Crystals of space group Cm that contain bromine, calculated density, formation energy and volume per atom

The table below lists the density, formation energy and volume per atom of 8 crystals of space group Cm that contain bromine, calculated with PET-OMat-S in UPET. The mean atomic mass was not a result of the calculations. It follows from the formula.

| crystal | mean atomic mass (u) | density (g/cm³) | formation energy (eV/atom) | volume per atom (Å³) |
|---|---|---|---|---|
| Ca2Si2As2PBr3 | 55.69 | 3.33 | -0.70 | 27.781 |
| Ca2Si2As3Br3 | 60.08 | 3.50 | -0.69 | 28.502 |
| Ca4IBr7 | 70.55 | 3.30 | -2.12 | 35.464 |
| Rb2Sn4Br5Cl5 | 76.41 | 3.74 | -1.32 | 33.947 |
| CsGeBr2Cl | 80.16 | 3.58 | -1.35 | 37.189 |
| Cs2Sn4Br5Cl5 | 82.34 | 3.76 | -1.34 | 36.370 |
| Ca4I5Br3 | 86.21 | 3.60 | -1.89 | 39.753 |
| Cs2LiSbIBr5 | 92.09 | 3.71 | -1.35 | 41.211 |

In most cases, the crystals with the larger volume per atom also showed the higher mean atomic mass. Ca4IBr7 and Rb2Sn4Br5Cl5 went against the tendency. The volume per atom was larger for Ca4IBr7 (35.464 Å³) than for Rb2Sn4Br5Cl5 (33.947 Å³), while the mean atomic mass of Ca4IBr7 (70.55 u) was lower than that of Rb2Sn4Br5Cl5 (76.41 u).